### Calculated densities of states near the Fermi level for crystals of three elements

Here are densities of states near the Fermi level for 6 crystals of three elements. None of these are measured. They were calculated with PBE+SOC in FLEUR. The structures used here come from an earlier relaxation with PBEsol. Note on the mass column: it is taken from the formula, not from the calculations.

| crystal | structure | mean atomic mass (u) | DOS within 0.2 eV of the Fermi level (states/eV per atom) |
|---|---|---|---|
| Ti5VC4 | P-3m1 | 34 | 0.4 |
| CaCu2Si2 | I4/mmm | 45 | 0.3 |
| TaWC2 | P-3m1 | 97 | 0.5 |
| LiLaIn6 | P4/mmm | 104 | 0.5 |
| GaInP2 | P4/mmm | 62 | 0.5 |
| SrAl2Si2 | P-3m1 | 40 | 0.1 |

There is a tendency here. A higher density of states near the Fermi level mostly means a higher mean atomic mass. The tendency does not hold for Ti5VC4 and CaCu2Si2. The density of states near the Fermi level is 0.4 states/eV per atom for Ti5VC4 and 0.3 states/eV per atom for CaCu2Si2. The mean atomic mass is 34 u for Ti5VC4 and 45 u for CaCu2Si2, so lower for Ti5VC4.